# A comparison of surface energy and mean nearest-neighbour distance in films with (001) faces

This section looks at 7 films with (001) faces. For each of them, the surface energy and mean nearest-neighbour distance were calculated with PET-OMAD-S, using UPET.

| crystal | crystal structure | film | surface energy (J/m²) | mean nearest-neighbour distance (Å) |
|---|---|---|---|---|
| ZnO(001) | rock salt | 6.5 Å | 0.697 | 2.114 |
| TaC(001) | rock salt | 4.4 Å | 1.792 | 2.125 |
| PtSi(001) | Pnma | 6.0 Å | 1.619 | 2.409 |
| AlAu2(001) | I4/mmm | 13.1 Å | 1.436 | 2.709 |
| SrS(001) | rock salt | 12.1 Å | 0.424 | 2.949 |
| InBi(001) | P4/nmm | 14.7 Å | 0.244 | 3.072 |
| LaTe(001) | rock salt | 12.8 Å | 0.333 | 3.123 |

As a rough trend, the surface energy is lower for crystals whose mean nearest-neighbour distance is larger. An exception is PtSi(001): its mean nearest-neighbour distance is larger than that of ZnO(001) (2.409 Å against 2.114 Å), yet its surface energy is higher (1.619 J/m² against 0.697 J/m²).